The table below lists mean nearest-neighbour distance and minimum optical phonon frequency for 13 crystals of space group Pmm2, all calculated with PET-MAD-S 1.6 in UPET 0.3.1.

| crystal | mean nearest-neighbour distance (Å) | min. optical phonon at Γ (cm⁻¹) |
|---|---|---|
| TaVSnC | 2.1602 | -87.6 |
| ZrHf2WSi4 | 2.6073 | -37.3 |
| MgInP2C2 | 1.9553 | -35.7 |
| KYPt2Bi2 | 2.8735 | -27.8 |
| Cs2Pb2I3Br3 | 3.2169 | -26.3 |
| Zr2ZnPbS6 | 2.4113 | 13.0 |
| CaZr2PbS6 | 2.5243 | 19.3 |
| MgCdHg2Se4 | 2.6239 | 21.3 |
| CsLuTeSe | 2.9455 | 25.2 |
| Ag6SnBi | 2.9494 | 45.2 |
| Si3Ge2PbC2 | 2.0851 | 46.4 |
| Ba2Li2AsP | 2.8422 | 62.1 |
| Zr2HfTiN4 | 2.2158 | 158.6 |

Mean nearest-neighbour distance and minimum optical phonon frequency show no clear relation here. For MgInP2C2 the mean nearest-neighbour distance is 1.9553 Å, the smallest in the set, whereas Cs2Pb2I3Br3 reaches 3.2169 Å, the largest. If you see a negative value among the phonon frequencies, it stands for an imaginary frequency. So the structure in this form is not stable.